Calculations with rev-vdW-DF2 in VASP supplied the band gap, density, mean nearest-neighbour distance and formation energy of the 6 crystals of three elements shown in the table.

\begin{tabular}{lrrrr}
\hline
crystal & band gap (eV) & density (g/cm³) & mean nearest-neighbour distance (Å) & formation energy (eV/atom) \\
\hline
Si5GeC4 (P3m1) & 0.00 & 3.447 & 1.94 & -0.029 \\
SiAsI (P3m1) & 0.00 & 4.995 & 2.63 & -0.052 \\
Al2SbCl (P-6m2) & 0.00 & 3.286 & 2.64 & -0.143 \\
Ga3InTe4 (P3m1) & 0.16 & 5.424 & 2.64 & -0.302 \\
Zn3HgTe4 (R3m) & 0.18 & 6.159 & 2.68 & -0.318 \\
Sc2GeTe4 (I-4m2) & 0.20 & 5.547 & 2.90 & -0.826 \\
\hline
\end{tabular}

A mean band gap of 0.18 eV applies to the 3 crystals that contain tellurium, while the rest average 0.00 eV. As the band gap increases, the formation energy tends to decrease.